# Crystals of space group P4/mmm: elastic constant C33, volume per atom and transverse speed of sound

The table below lists the elastic constant C33, volume per atom and transverse speed of sound of 13 crystals of space group P4/mmm, as calculated with PBE in the unnamed plane-wave code.

| crystal | C33 (GPa) | volume per atom (Å³) | transverse speed of sound (km/s) |
|---|---|---|---|
| BaSnTeO2 | 112 | 22.9 | 2.255 |
| ZnGaCu2 | 112 | 13.4 | 1.804 |
| BaSnSeO2 | 132 | 20.0 | 2.755 |
| BaSnSO2 | 150 | 18.5 | 3.139 |
| BaSrGe2O6 | 251 | 12.0 | 4.105 |
| ScPb2SbO6 | 255 | 13.8 | 3.086 |
| CaSn2PbO6 | 275 | 13.7 | 3.380 |
| ZrTiPb2O6 | 281 | 13.6 | 3.236 |
| LiTi2BiO6 | 289 | 11.7 | 3.591 |
| K2RuMoO6 | 338 | 12.2 | 4.580 |
| K2OsMoO6 | 398 | 12.2 | 4.190 |
| Ta2SiC | 468 | 14.1 | 3.132 |
| ZrHfC2 | 480 | 12.8 | 4.238 |

For most pairs of crystals in the table, the one with the higher elastic constant C33 also has the higher transverse speed of sound. The tendency does not hold for Ta2SiC and BaSrGe2O6. With an elastic constant C33 of 468 GPa, Ta2SiC exceeds BaSrGe2O6 (251 GPa) in this respect, but its transverse speed of sound of 3.132 km/s is lower than that of BaSrGe2O6, which is 4.105 km/s. In the series BaSnSO2 3.139 km/s, BaSnSeO2 2.755 km/s, BaSnTeO2 2.255 km/s, in which one element is replaced by the next member of its group, the transverse speed of sound decreases at every step. With 4.580 km/s, K2RuMoO6 shows the highest transverse speed of sound of the set, while ZnGaCu2, with 1.804 km/s, shows the lowest.